## Sheets that contain tungsten, band gap, ionisation energy and electron affinity

We ran HSE06 calculations in VASP 6.6.1 for 12 sheets that contain tungsten. The table gives the resulting band gap, ionisation energy and electron affinity for each of them. The atomic positions and cell shapes were relaxed with PBE+D3(BJ) first.

| crystal | form | band gap (eV) | ionisation energy (eV) | electron affinity (eV) |
|---|---|---|---|---|
| WMoO4 | 3 layers | 1.52 | 6.94 | 5.42 |
| W2TeSe3 | 2 layers | 1.52 | 4.84 | 3.31 |
| WSe2 | 4 layers | 1.53 | 5.23 | 3.70 |
| WMoS4 | 3 layers | 1.59 | 5.64 | 4.05 |
| WMoTe4 | single layer | 1.65 | 5.09 | 3.44 |
| WS3 | single layer | 1.68 | 6.19 | 4.51 |
| WMoTe2Se2 | single layer | 1.79 | 5.24 | 3.45 |
| WS2 | turned 180°, S over a hollow | 2.05 | 5.70 | 3.65 |
| WMoSe4 | single layer | 2.08 | 5.60 | 3.52 |
| WMo2S6 | single layer | 2.21 | 6.24 | 4.03 |
| WMo3S8 | single layer | 2.40 | 6.30 | 3.90 |
| Cu2WS4 | single layer | 2.52 | 6.43 | 3.91 |

The highest ionisation energy in the table belongs to WMoO4, with 6.94 eV, and the lowest to W2TeSe3, with 4.84 eV. On the whole, a higher ionisation energy tends to come with a larger electron affinity. This does not hold for WMo3S8 and WMoS4. The ionisation energy of WMo3S8 is higher (6.30 eV against 5.64 eV), but its electron affinity of 3.90 eV is smaller than the 4.05 eV of WMoS4. Among the entries, 3 crystals contain tellurium. Their ionisation energy averages 5.06 eV, and that of the other crystals 6.03 eV.